Computed values for crystals of space group I-42d: shear modulus, lattice parameter a, elastic constant C11 and bulk modulus

For 8 crystals of space group I-42d, the shear modulus, lattice parameter a, elastic constant C11 and bulk modulus were calculated with PET-OMAD-S+D3(BJ) using UPET, and the results are collected in the following table.

```
crystal  shear modulus (GPa)   a (Å)  C11 (GPa)  bulk modulus (GPa)
Hf2SiN4                   90  7.1552        298              197.35
Zr2SiN4                   80  7.1928        270              185.72
MgGeN2                    76  4.6710        249              157.68
MgSnN2                    59  4.7959        174              132.42
Be2SeS                    59  4.9352        143               88.55
ZnGeSb2                   25  6.0125         76               55.06
GaAlSb2                   28  6.0633         79               54.83
InCuTe2                   18  6.1124         68               54.62
```

In this set, Hf2SiN4 stands at the top in bulk modulus, with 197.35 GPa, and InCuTe2 at the bottom, with 54.62 GPa. Crystals with a higher elastic constant C11 tend to have a higher bulk modulus as well, although the relation is not strict. Not every pair follows this rule. With 79 GPa against 76 GPa, GaAlSb2 has a higher elastic constant C11 than ZnGeSb2, but its bulk modulus is lower: 54.83 GPa compared with 55.06 GPa. Of the crystals listed, 4 contain nitrogen. Their mean bulk modulus is 168.29 GPa, while the mean for all others is 63.27 GPa.